For 9 crystals of space group P4/mmm that contain nitrogen, the lattice parameter c, Fermi velocity and mean nearest-neighbour distance were calculated with revTPSS using VASP, and the results are collected in the table below.

```
crystal  c (Å)  mean Fermi velocity (×10⁵ m/s)  mean nearest-neighbour distance (Å)
ZrGeN2    4.63                           7.064                                 2.28
ZrHfN2    4.54                          10.051                                 2.27
ZrTiCN    4.44                           6.271                                 2.22
ZrTiN2    4.42                           7.222                                 2.21
TaNbN2    4.43                           8.532                                 2.21
NbRuN2    4.32                           4.382                                 2.16
NbVN2     4.31                           4.523                                 2.15
TiMoN2    4.29                           5.355                                 2.14
MoSiN2    4.33                           5.966                                 2.13
```

As a rule, though not without exceptions, the crystals with a larger lattice parameter c are also those with a larger mean nearest-neighbour distance. MoSiN2 and NbVN2 illustrate an exception: the lattice parameter c of MoSiN2 (4.33 Å) is larger than that of NbVN2 (4.31 Å), but the mean nearest-neighbour distance of MoSiN2 (2.13 Å) is smaller than that of NbVN2 (2.15 Å).